Band gaps of crystals of space group Cm

Table 1 gives calculated values of band gaps for 9 crystals of space group Cm. The calculations used rSCAN and were run in GPAW 26.7.0. The crystal structures were relaxed beforehand with r2SCAN. Mean atomic masses are fixed by the composition. They do not depend on the calculations.

```
crystal     mean atomic mass (u)  band gap (eV)
Ga2In4AsP5                 69.04           1.10
Ir3Te2Se4                 127.53           0.00
Ta3VN4O4                   59.48           1.67
ScAl2Ga3N6                 32.68           3.31
MnCdS2                     57.87           1.73
MnCdTe2                   105.64           1.63
AlGa3As3P                  61.49           1.43
Si3Sn2Pb3                 117.91           0.00
MnCdSe2                    81.32           1.38
```

In most cases, a higher mean atomic mass goes with a smaller band gap. One exception concerns MnCdTe2 and Ga2In4AsP5. Of the two, MnCdTe2 has the higher mean atomic mass, at 105.64 u compared with 69.04 u. Its band gap of 1.63 eV is nevertheless larger than the 1.10 eV found for Ga2In4AsP5. Averaged over the 3 crystals that contain gallium, the band gap is 1.95 eV. For the rest of the table the mean is 1.07 eV.